Computed mean nearest-neighbour distance, formation energy and density of crystals of space group P-62m

What you see in the table are the mean nearest-neighbour distance, formation energy and density of 13 crystals of space group P-62m, calculated with PET-MAD-S 1.6 using UPET 0.3.1. Unlike the other columns, the mean atomic mass is fixed by the formula alone.

```
crystal     mean atomic mass (u)  mean nearest-neighbour distance (Å)  formation energy (eV/atom)  density (g/cm³)
TaN                         97.5                                 2.08                      -1.299           14.135
Hf3Ti2MoN6                  67.6                                 2.18                      -1.677           10.699
Pd2Si                       80.3                                 2.46                      -0.690            9.432
ZrRuC                       68.1                                 2.38                      -0.414            8.948
LaInPd                     120.0                                 2.96                      -0.890            8.251
Zr3VRu3Si2                  76.0                                 2.60                      -0.768            7.776
ZrRuSi                      73.5                                 2.58                      -1.006            7.696
YRuB                        66.9                                 2.53                      -0.334            7.305
CaHgAs                     105.2                                 2.96                      -0.702            7.293
Y3CF5                       41.5                                 2.29                      -3.167            4.801
NaSrAs                      61.8                                 3.08                      -1.084            3.797
Rb5CuSe3                    80.9                                 2.98                      -1.010            3.352
K5AgS3                      44.4                                 2.88                      -1.010            2.255
```

If you scan the density column, the top value belongs to TaN with 14.135 g/cm³ and the bottom value to K5AgS3 with 2.255 g/cm³. As a rough pattern, crystals with a higher density tend to have a smaller mean nearest-neighbour distance, though not every pair follows it. LaInPd and Y3CF5 go against the trend. LaInPd has the higher density of the two (8.251 g/cm³ versus 4.801 g/cm³), but its mean nearest-neighbour distance of 2.96 Å is larger than the 2.29 Å we get for Y3CF5.